# Comparing defect formation energy, outward shift of the neighbours, maximum gap near the Fermi level and maximum shift of a host atom among point defects in crystals that contain selenium

The table summarizes r2SCAN results from the unnamed code for the defect formation energy, outward shift of the neighbours, maximum gap near the Fermi level and maximum shift of a host atom of 7 point defects in crystals that contain selenium.

| crystal | crystal structure | defect | defect formation energy (eV) | mean outward shift of neighbours (Å) | max. gap near the Fermi level (eV) | max. shift of a host atom (Å) |
|---|---|---|---|---|---|---|
| Zn2SeS | P3m1 | S-on-Se antisite (site 1 of 2), cell of 32 atoms | −0.3 | −0.08 | 2.09 | 0.092 |
| Y4Te4SeS | Imm2 | Y vacancy (next to 1 S and 2 Se), cell of 29 atoms | 5.6 | 0.21 | 0.50 | 2.288 |
| Pb7TeSe5S | R3m | Se vacancy (site 1 of 5), cell of 41 atoms | 2.6 | −0.11 | 0.55 | 0.268 |
| Ga2HgSe4 | I-4 | Hg-on-Ga antisite (site 1 of 2), cell of 35 atoms | 2.3 | 0.22 | 1.24 | 0.235 |
| ZnSe | R3m | Se vacancy (site 4 of 4), cell of 31 atoms | 3.9 | −0.13 | 1.92 | 0.841 |
| MgZn6Te2Se5 | R3m | Se vacancy (site 3 of 5), cell of 41 atoms | 4.1 | −0.27 | 0.87 | 0.662 |
| GaInSe2 | – | In-on-Ga antisite, sheet, cell of 48 atoms | 0.0 | 0.16 | 1.99 | 0.210 |

The largest maximum gap near the Fermi level in the table belongs to the S-on-Se antisite in Zn2SeS (2.09 eV), and the smallest to the Y vacancy in Y4Te4SeS (0.50 eV). There is a general trend for the defect formation energy to be lower where the maximum gap near the Fermi level is larger.

The Se vacancy in ZnSe does not fit this tendency: its maximum gap near the Fermi level is larger than that of the Se vacancy in Pb7TeSe5S (1.92 eV against 0.55 eV), yet its defect formation energy is higher (3.9 eV against 2.6 eV). Taken as a group, the 3 crystals that contain tellurium show a mean maximum gap near the Fermi level of 0.64 eV. For the remaining crystals the mean is 1.81 eV.